Here are calculated values for 8 crystals that contain hafnium, covering mean nearest-neighbour distance and shear modulus, obtained with MACE-MPA-0 using MACE 0.3.16.

<table>
<tr><th>crystal</th><th>structure</th><th>mean nearest-neighbour distance (Å)</th><th>shear modulus (GPa)</th></tr>
<tr><td>HfNbO4</td><td>P2_1/c</td><td>2.07</td><td>72.8</td></tr>
<tr><td>Hf3WMo2N6</td><td>P3</td><td>2.08</td><td>42.6</td></tr>
<tr><td>HfTi4Cr2N7</td><td>R3m</td><td>2.11</td><td>122.0</td></tr>
<tr><td>ZrHfTi4N6</td><td>Cm</td><td>2.12</td><td>130.5</td></tr>
<tr><td>HfVN2</td><td>Pmmn</td><td>2.15</td><td>114.4</td></tr>
<tr><td>HfNbPb2O6</td><td>Fm-3m</td><td>2.23</td><td>53.6</td></tr>
<tr><td>BaSrHf2O6</td><td>Pmm2</td><td>2.25</td><td>96.9</td></tr>
<tr><td>HfTa3Si4</td><td>Pm</td><td>2.51</td><td>96.3</td></tr>
</table>

Comparing the shear modulus with the mean nearest-neighbour distance row by row, no consistent pattern shows up. ZrHfTi4N6 has the highest shear modulus in the table at 130.5 GPa, while Hf3WMo2N6 has the lowest at 42.6 GPa.